We calculated the mean nearest-neighbour distance, formation energy and density of 9 crystals of space group Pm with PET-OMat-S in UPET and list the results below.

| crystal | mean nearest-neighbour distance (Å) | formation energy (eV/atom) | density (g/cm³) |
|---|---|---|---|
| Cu3AgP4Se4 | 2.270 | -0.1110 | 4.95 |
| HfSiGeSn3N8 | 1.912 | -0.2783 | 5.86 |
| CoNi2PdGe4 | 2.385 | -0.2992 | 8.34 |
| Al3Ga2In3As6P2 | 2.477 | -0.3527 | 4.48 |
| Al2GaBP4 | 2.198 | -0.3702 | 2.92 |
| Pd7IrSi6Ge2 | 2.456 | -0.5225 | 8.44 |
| Co2PdPtSi4 | 2.328 | -0.5766 | 8.19 |
| Hf3Si2GeN8 | 1.851 | -1.0809 | 6.58 |
| Mg5ZnSe5S | 2.529 | -1.1666 | 3.30 |

Ranked by formation energy, the crystals show no orderly sequence in mean nearest-neighbour distance. Among these crystals, the formation energy is highest for Cu3AgP4Se4 (-0.1110 eV/atom) and lowest for Mg5ZnSe5S (-1.1666 eV/atom). A mean formation energy of -0.2780 eV/atom is found for the 3 crystals that contain phosphorus, compared with -0.6540 eV/atom for all others.